Density and volume per atom of crystals that contain tin

Calculated values of the density and volume per atom are reported for 15 crystals that contain tin. The unnamed code was used throughout, with revPBE as the method. Unlike the other columns, the mean atomic mass is determined by the composition alone and was not calculated.

| crystal | mean atomic mass (u) | density (g/cm³) | volume per atom (Å³) |
|---|---|---|---|
| SiGe4SnN8 (R3m) | 39 | 6.122 | 10.64 |
| SnO2 (P4_2/nmc) | 50 | 6.847 | 12.18 |
| Ge5SnN8 (Pm) | 42 | 5.172 | 13.62 |
| Ba2ZrSnO6 (P4/mmm) | 58 | 6.380 | 15.11 |
| Ba4Zr2SnPbO12 (I4/mmm) | 62 | 6.678 | 15.54 |
| Si2Ge3Sn (Cc) | 65 | 4.403 | 24.69 |
| Si2Ge3Sn (Imm2) | 65 | 4.399 | 24.71 |
| Si2Ge3Sn (Cm) | 65 | 4.374 | 24.85 |
| Sn2SeS (R-3m) | 87 | 5.362 | 26.98 |
| Sn2SeS (Fd-3m) | 87 | 5.362 | 26.98 |
| Sn2SeS (Imma) | 87 | 5.353 | 27.02 |
| Sn2SeS (P4/mmm) | 87 | 5.345 | 27.07 |
| InSn (Cmme) | 117 | 6.746 | 28.74 |
| SnPb3Se2S2 (Pmmm) | 120 | 6.918 | 28.88 |
| InSn (NiAs type) | 117 | 6.251 | 31.02 |

Among the crystals considered, SnPb3Se2S2 has the highest density, at 6.918 g/cm³, while the lowest density, 4.374 g/cm³, is obtained for Si2Ge3Sn (Cm). Within this set, the density and the mean atomic mass appear to be unrelated.

It is generally found that revPBE gives volumes slightly above the measured values and, correspondingly, densities slightly below them.